For 6 crystals of space group P4/nmm, the Poisson's ratio, formation energy, elastic constant C33 and density given below were calculated with PBEsol using VASP 6.6.1.

| crystal | Poisson's ratio | formation energy (eV/atom) | C33 (GPa) | density (g/cm³) |
|---|---|---|---|---|
| BaHfN2 | 0.33 | -1.508 | 140.9 | 8.2 |
| SrSnP | 0.27 | -0.770 | 116.1 | 4.7 |
| CaMgSi | 0.21 | -0.434 | 92.9 | 2.2 |
| SrMgSi | 0.21 | -0.429 | 71.8 | 3.1 |
| BaMgSi | 0.23 | -0.435 | 59.7 | 3.9 |
| NaMgBi | 0.27 | -0.414 | 46.2 | 5.0 |

On the whole, the elastic constant C33 falls as the formation energy rises, though the trend admits exceptions. CaMgSi has a higher formation energy than BaMgSi (-0.434 eV/atom against -0.435 eV/atom), yet its elastic constant C33 is higher, at 92.9 GPa against 59.7 GPa.